Using VASP with PBE, we calculated the formation energy, mean nearest-neighbour distance and density of 15 crystals that contain niobium. Here are the numbers. The mean atomic mass is not a calculated result. It follows directly from the formula.

| crystal | mean atomic mass (u) | formation energy (eV/atom) | mean nearest-neighbour distance (Å) | density (g/cm³) |
|---|---|---|---|---|
| K3NbO8 (I-42m) | 28.18 | -1.4379 | 1.859 | 2.9 |
| YNbO4 (C2/c) | 40.97 | -3.2138 | 1.960 | 5.4 |
| ZrTiNb2O8 (I-42m) | 37.74 | -2.7939 | 1.968 | 5.8 |
| Ta4Nb2CN5 (Pm) | 82.64 | -1.0572 | 2.093 | 11.8 |
| Na3Ta2NbO9 (P-3m1) | 44.52 | -2.6088 | 2.152 | 5.9 |
| BaSrHfNbO6 (Pmmm) | 59.23 | -3.1021 | 2.221 | 7.0 |
| Hf5NbC6 (C2/m) | 88.12 | -0.9629 | 2.294 | 11.9 |
| ZrTi2NbSi8 (Pm) | 42.05 | -0.5387 | 2.526 | 4.6 |
| Nb3AlPtMo3 (R3) | 98.58 | -0.2592 | 2.597 | 10.0 |
| Nb2Cu (P4/mmm) | 83.12 | 0.6339 | 2.606 | 7.6 |
| Nb4WSi (P4/mcc) | 97.26 | -0.0583 | 2.641 | 9.2 |
| Nb6GaSn (Pm-3) | 93.23 | -0.1644 | 2.649 | 8.6 |
| Nb2Mo3 (C2/m) | 94.73 | -0.0903 | 2.759 | 9.5 |
| NbCdSb2 (P3m1) | 112.21 | 0.3116 | 2.783 | 6.6 |
| TaNb (P2_1/m) | 136.93 | -0.0040 | 2.845 | 12.5 |

The density is highest for TaNb (12.5 g/cm³) and lowest for K3NbO8 (2.9 g/cm³). There is a tendency for a higher density to come with a higher mean atomic mass, with some exceptions. One exception is Ta4Nb2CN5 compared with NbCdSb2: Ta4Nb2CN5 has the higher density of the two (11.8 g/cm³ against 6.6 g/cm³), yet its mean atomic mass is lower (82.64 u against 112.21 u). NbCdSb2 has the heavier atoms but still the lower density, since they are spread over 28.21 Å³ per atom, compared with 11.65 Å³ in Ta4Nb2CN5. If we take only the 5 crystals that contain oxygen, the mean density is 5.4 g/cm³. For the rest it is 9.2 g/cm³.